The table below lists the volume per atom, density and formation energy of 9 crystals of three elements, calculated with PET-MAD-S 1.6 in UPET. No calculation is involved in the mean atomic mass, which is obtained from the formula of each crystal.

| crystal | volume per atom (Å³) | density (g/cm³) | mean atomic mass (u) | formation energy (eV/atom) |
|---|---|---|---|---|
| WMo3C4 (Imm2) | 10.44 | 10.33 | 65.0 | -0.20 |
| HfTaSi (Amm2) | 17.34 | 12.37 | 129.2 | -0.31 |
| GaAl3As4 (P-43m) | 22.90 | 4.08 | 56.3 | -0.57 |
| Al2AsP (Pm) | 21.69 | 3.06 | 40.0 | -0.67 |
| ZnCd3S4 (Cm) | 23.80 | 4.63 | 66.4 | -0.86 |
| KAuBr2 (P-3m1) | 29.30 | 5.61 | 99.0 | -0.94 |
| Pb2PF (R-3m) | 22.74 | 8.48 | 116.1 | -0.94 |
| Cs2TeI6 (Fm-3m) | 46.20 | 4.61 | 128.3 | -1.12 |
| Cs5ICl4 (P4/mmm) | 44.11 | 3.51 | 93.3 | -2.09 |

The largest volume per atom belongs to Cs2TeI6 (46.20 Å³), the smallest to WMo3C4 (10.44 Å³). Crystals with a larger volume per atom generally have a lower formation energy. The tendency does not hold for ZnCd3S4 and Pb2PF: ZnCd3S4 has the larger volume per atom of the two, 23.80 Å³ against 22.74 Å³, but its formation energy, -0.86 eV/atom, is higher than that of Pb2PF, -0.94 eV/atom.